Calculations with LDA in SIESTA 5.4.2 gave the densities of states near the Fermi level of the 10 crystals of space group P2_1/m that contain silicon listed here. These calculations started from structures that had already been relaxed with PBEsol. The mean atomic mass followed from the formula and was not part of the calculated results.

| crystal | mean atomic mass (u) | DOS within 0.2 eV of the Fermi level (states/eV per atom) |
|---|---|---|
| TiPdSi2 | 52.6 | 0.34 |
| HfTiSi2 | 70.6 | 0.27 |
| Co2SiGe | 54.6 | 0.69 |
| PtIrSi2 | 110.9 | 0.13 |
| PtIrSiGe | 122.0 | 0.16 |
| Pt2SiGe | 122.7 | 0.25 |
| PdPtSiGe | 100.6 | 0.25 |
| HfNiSiGe | 84.5 | 0.47 |
| NiPdSiGe | 66.5 | 0.36 |
| Pd2SiGe | 78.4 | 0.28 |

The highest density of states near the Fermi level was found for Co2SiGe, at 0.69 states/eV per atom. The lowest density of states near the Fermi level belonged to PtIrSi2, at 0.13 states/eV per atom. Mean atomic mass and density of states near the Fermi level tended to move in opposite directions: where the mean atomic mass was higher, the density of states near the Fermi level was mostly lower.

Pt2SiGe and PtIrSi2 did not follow this tendency. Pt2SiGe had the higher mean atomic mass of the two (122.7 u against 110.9 u), but its density of states near the Fermi level of 0.25 states/eV per atom was higher than the 0.13 states/eV per atom of PtIrSi2. The mean density of states near the Fermi level was 0.20 states/eV per atom for the 4 crystals that contain platinum, and 0.40 states/eV per atom for the rest.